Each row gives the calculated mean nearest-neighbour distance, formation energy and density of one of 11 crystals of space group P-42m (PET-OMat-S, UPET 0.3.1).

\begin{tabular}{lrrr}
\hline
crystal & mean nearest-neighbour distance (Å) & formation energy (eV/atom) & density (g/cm³) \\
\hline
LiMgPdSn & 2.8022 & -0.539 & 6.09 \\
Al5Ga3Au4 & 2.6229 & -0.366 & 8.26 \\
MgZn5As4 & 2.5760 & -0.061 & 4.98 \\
SrLiAlIn2P4 & 2.5362 & -0.493 & 3.45 \\
Si6GeSn & 2.4205 & 0.082 & 3.33 \\
Ga4As2PN & 2.2135 & -0.229 & 5.03 \\
B4SbAs2P & 2.0656 & 0.069 & 4.97 \\
Co8SiN & 2.0250 & 0.301 & 7.21 \\
AlGa2AsN4 & 1.9666 & -0.244 & 4.95 \\
B4As2PN & 1.8382 & 0.005 & 4.40 \\
GeSnC14 & 1.6820 & 0.994 & 4.88 \\
\hline
\end{tabular}

Where the mean nearest-neighbour distance is larger, the formation energy tends to be lower. The trend fails for Si6GeSn against AlGa2AsN4. With the larger mean nearest-neighbour distance (2.4205 Å against 1.9666 Å), Si6GeSn has the higher formation energy (0.082 eV/atom against −0.244 eV/atom). The 3 crystals that contain aluminium average −0.368 eV/atom in formation energy, the others 0.078 eV/atom. The formation energy ranges from −0.539 eV/atom for LiMgPdSn to 0.994 eV/atom for GeSnC14.